# The band gaps of crystals that contain aluminium

The following table lists 10 crystals that contain aluminium together with their band gaps, values that were obtained from PBE+D3(BJ) calculations carried out in SIESTA. Structural relaxation had been performed earlier with LDA, and the resulting crystal structures were used as they were. The column of mean atomic masses stands apart from the rest, as these values follow from the formula rather than from the calculations.

| crystal | band gap (eV) | mean atomic mass (u) |
|---|---|---|
| Al4P3N (Amm2) | 0.0 | 26.86 |
| Al2GaN3 (P6_3mc) | 3.5 | 27.62 |
| AlGaO3 (R3c) | 4.2 | 28.94 |
| AlP (wurtzite) | 1.9 | 28.98 |
| AlB3As2P2 (R3m) | 0.3 | 33.90 |
| Al2Ga2P3N (Amm2) | 0.0 | 37.54 |
| Al2AsP (R3m) | 1.4 | 39.96 |
| AlAs (wurtzite) | 1.8 | 50.95 |
| Al3In2As3P2 (R3m) | 0.9 | 59.73 |
| Al3GaSbAs3 (Cm) | 1.0 | 62.15 |

AlGaO3 and AlP have nearly the same mean atomic mass, 28.94 u and 28.98 u, yet their values of band gap differ clearly, at 4.2 eV and 1.9 eV. In this table, the mean atomic mass and the band gap do not appear to be related in any clear way. Taken as a group, the 6 crystals that contain phosphorus show a mean band gap of 0.8 eV, compared with 2.6 eV for the others.